**Calculated values: distance to the site's neighbours and maximum gap near the Fermi level of point defects in crystals that contain bismuth**

For 18 point defects in crystals that contain bismuth, the distance to the site's neighbours and maximum gap near the Fermi level were computed with PBE using the unnamed code, and the results are given in the table.

```
crystal     crystal structure                             defect  mean distance to neighbours (Å)  max. gap near the Fermi level (eV)
SnBi2Te4                    –                       25% I, sheet                            3.491                               0.755
AgBiAsI                   R3m                              25% S                            3.051                               0.415
NaBiS2                   R-3m         Cl-doped, cell of 28 atoms                            3.029                               1.406
InBiSe3                     –  Ga-doped, sheet, cell of 35 atoms                            3.019                               1.086
BiSbTe2Se                 P-1         Cl-doped, cell of 30 atoms                            2.978                               0.335
InGeBiTe4                   –  Zr-doped, sheet, cell of 28 atoms                            2.952                               0.315
Bi3SbTe6                    –  Mn-doped, sheet, cell of 20 atoms                            2.855                               0.454
Na2AgBi3S6               C2/m         Sb-doped, cell of 24 atoms                            2.792                               0.896
Al5BiSb4                I-4m2         Sn-doped, cell of 50 atoms                            2.663                               0.866
AgBiP2S6                    –  Pb-doped, sheet, cell of 30 atoms                            2.565                               0.897
Ti4Bi2O11                C2/m         Pb-doped, cell of 34 atoms                            2.453                               1.935
LaBiI2O2                    –  As-doped, sheet, cell of 24 atoms                            2.352                               2.222
BiPO5                      Cc         Ge-doped, cell of 42 atoms                            2.326                               1.766
GaBiO3                    R3c                            16.7% N                            2.110                               2.093
NbBiO4                   Pnna          N-doped, cell of 48 atoms                            2.052                               1.859
TaNb2BiO10               Amm2         Sn-doped, cell of 28 atoms                            2.015                               1.240
NaTi2BiO6                C2/m          N-doped, cell of 30 atoms                            2.001                               2.099
Ca2NbBiO6                Amm2         Ta-doped, cell of 40 atoms                            1.862                               3.207
```

There is a general tendency for the distance to the site's neighbours to be smaller when the maximum gap near the Fermi level is larger. Against this tendency, the distance to the site's neighbours of Cl-doped NaBiS2 is larger than that of Sn-doped Al5BiSb4, 3.029 Å as opposed to 2.663 Å, even though Cl-doped NaBiS2 has the larger maximum gap near the Fermi level of the two (1.406 eV as opposed to 0.866 eV). The largest distance to the site's neighbours belongs to SnBi2Te4 with 25% I (3.491 Å), the smallest to Ta-doped Ca2NbBiO6 (1.862 Å).